# A table of density, effective electron mass, effective hole mass and minimum direct gap for crystals of space group P-4m2

For 8 crystals of space group P-4m2, the density, effective electron mass, effective hole mass and minimum direct gap were calculated with optB88-vdW in CP2K, and the results are collected below.

| crystal | density (g/cm³) | electron mass (mₑ) | hole mass (mₑ) | minimum direct gap (eV) |
|---|---|---|---|---|
| GaAlSb2 | 4.66 | 0.024 | 0.06 | 0.298 |
| KInSe2 | 3.64 | 0.190 | 1.69 | 0.713 |
| GaAlAs2 | 4.30 | 0.055 | 0.12 | 0.763 |
| Al6BiSb5 | 4.40 | 0.062 | 0.14 | 0.988 |
| LiInSe2 | 4.36 | 0.150 | 0.39 | 1.050 |
| AlInP2 | 3.59 | 0.140 | 0.24 | 1.503 |
| MgZnSe2 | 4.04 | 0.129 | 0.32 | 1.567 |
| YGaN2 | 5.15 | 0.208 | 1.51 | 1.624 |

Among these crystals, AlInP2 has the lowest density, 3.59 g/cm³, and YGaN2 the highest, 5.15 g/cm³. Sorting the crystals by effective hole mass leaves their density without any recognisable pattern. The mean density is 4.70 g/cm³ for the 3 crystals that contain gallium and 4.01 g/cm³ for those that do not.